### Point defects in crystals that contain germanium: outward shift of the neighbours and maximum shift of a host atom

The outward shift of the neighbours and maximum shift of a host atom shown for the following 11 point defects in crystals that contain germanium were obtained by calculation, with PBE as the method and GPAW 26.7.0 as the code.

| crystal | crystal structure | defect | mean outward shift of neighbours (Å) | max. shift of a host atom (Å) |
|---|---|---|---|---|
| GeC | – | C-on-Ge antisite, sheet, cell of 32 atoms | -0.37 | 0.37 |
| TaGe2 | P6_222 | Ge-on-Ta antisite, cell of 27 atoms | 0.05 | 0.21 |
| GeO2 | P3_121 | Ge vacancy, cell of 26 atoms | -0.25 | 0.63 |
| Si3Ge | R-3m | Si vacancy (next to 4 Si), cell of 31 atoms | -0.10 | 0.45 |
| Si2Ge3Sn | Imm2 | Si-on-Sn antisite, cell of 30 atoms | -0.18 | 0.18 |
| SiGePbC | R3m | C vacancy, cell of 27 atoms | -0.35 | 0.35 |
| Si2Ge3C3 | P3m1 | C vacancy (site 1 of 3), cell of 31 atoms | 0.17 | 0.17 |
| Si2GeN4 | Pm | N vacancy (site 3 of 8), cell of 27 atoms | -0.08 | 0.16 |
| Ge2Sn4Te5Se | P3m1 | Ge-on-Te antisite (site 1 of 5), cell of 36 atoms | -0.33 | 0.33 |
| Si3Ge4Sn | Cm | Si-on-Ge antisite (site 6 of 8), cell of 32 atoms | -0.04 | 0.05 |
| Ge | Pm-3m | Ge vacancy, cell of 31 atoms | 0.08 | 0.08 |

In most cases, a crystal whose maximum shift of a host atom is larger has a smaller outward shift of the neighbours. One exception is the Si vacancy in Si3Ge. Its maximum shift of a host atom of 0.45 Å is larger than the 0.33 Å of the Ge-on-Te antisite in Ge2Sn4Te5Se, but its outward shift of the neighbours, -0.10 Å, is larger than that of the Ge-on-Te antisite in Ge2Sn4Te5Se, -0.33 Å. The outward shift of the neighbours is largest for the C vacancy in Si2Ge3C3 and smallest for the C-on-Ge antisite in GeC, with values of 0.17 Å and -0.37 Å.